## Calculated density and volume per atom for crystals that contain yttrium

The density and volume per atom of 14 crystals that contain yttrium follow. They were calculated with UPET, using PET-OMat-S+D3(BJ). Unlike the other columns, the mean atomic mass follows from the formula.

| crystal | structure | density (g/cm³) | volume per atom (Å³) | mean atomic mass (u) |
|---|---|---|---|---|
| YScCl6 | R3 | 2.6 | 27.78 | 43.32 |
| Cs2LiYCl6 | Fm-3m | 3.4 | 28.35 | 57.44 |
| YCl3 | P6_3/m | 3.5 | 23.28 | 48.81 |
| Y2O3 | P6/mmm | 4.1 | 18.45 | 45.16 |
| YF3 | P-3m1 | 4.1 | 14.72 | 36.48 |
| YScAl2N4 | P4mm | 4.6 | 10.91 | 30.48 |
| Y2O3 | Ia-3 | 5.1 | 14.85 | 45.16 |
| YScN2 | P4/mmm | 5.2 | 12.90 | 40.47 |
| Y2O3 | Pbcn | 5.3 | 14.03 | 45.16 |
| Y2Sc2InN5 | C2/m | 5.9 | 12.80 | 45.26 |
| YAgTeS | Pmm2 | 6.0 | 24.56 | 89.11 |
| Y2ScInN4 | Cmme | 6.2 | 13.24 | 49.20 |
| YScIn2N4 | P4mm | 6.8 | 12.83 | 52.44 |
| YGa5N6 | P-3m1 | 7.0 | 10.33 | 43.46 |

There is a negative tendency. Where the density is higher, the volume per atom is mostly smaller. An exception: YAgTeS has a higher density than YScAl2N4 (6.0 g/cm³ against 4.6 g/cm³). Its volume per atom is larger all the same (24.56 Å³ against 10.91 Å³). YAgTeS has the larger volume per atom, yet it is denser than YScAl2N4. The reason is atomic mass. The mean atomic mass is 89.11 u for YAgTeS and 30.48 u for YScAl2N4. Density is mean atomic mass over volume per atom, so the heavier atoms decide it. Split the table. The 3 crystals that contain chlorine average 3.2 g/cm³ in density. The others average 5.5 g/cm³. YGa5N6 has the highest density in the table, 7.0 g/cm³. YScCl6 has the lowest density, 2.6 g/cm³.

The calculations describe each crystal but not its preparation. Some of these crystals are purely theoretical.